I ran PBEsol calculations in VASP for 11 point defects in crystals that contain oxygen, and the table gives their maximum gap near the Fermi level, change in volume per atom and distance to the site's neighbours.

```
crystal     crystal structure                      defect  max. gap near the Fermi level (eV)  change in volume (%)  mean distance to neighbours (Å)
LaAlO3                   R-3c  Fe-doped, cell of 40 atoms                               1.168                  0.05                           1.9122
Ta2O5                    Cmmm                       10% F                               1.642                  0.87                           1.9520
MgZn3O4                  P3m1  Al-doped, cell of 48 atoms                               0.763                 −0.04                           1.8059
MgZn2O3                  P3m1  Ag-doped, cell of 36 atoms                               1.014                  1.49                           2.2137
MgZnO2                     P2                    12.5% Ga                               1.520                  1.66                           2.0576
NaLiTaNbO6                 R3  Cd-doped, cell of 40 atoms                               3.868                  2.37                           2.3206
HfSiO4               I4_1/amd  Sn-doped, cell of 36 atoms                               3.282                  0.10                           2.1934
LiNbO3                   C2/m  Cd-doped, cell of 30 atoms                               3.290                  4.51                           2.2638
Sc2AlGaO6                  R3  La-doped, cell of 40 atoms                               4.376                  1.55                           2.4049
ScAl2GaO6                  R3  Co-doped, cell of 40 atoms                               1.610                 −0.08                           1.9287
Pb2SO5                   C2/m                      25% In                               0.969                 −1.79                           2.4450
```

The change in volume per atom and the maximum gap near the Fermi level tend to move together in this set: crystals with a larger change in volume per atom usually have a larger maximum gap near the Fermi level. Ag-doped MgZn2O3 does not follow this: its change in volume per atom is larger than that of Co-doped ScAl2GaO6 (1.49 % against −0.08 %), yet its maximum gap near the Fermi level is smaller (1.014 eV against 1.610 eV).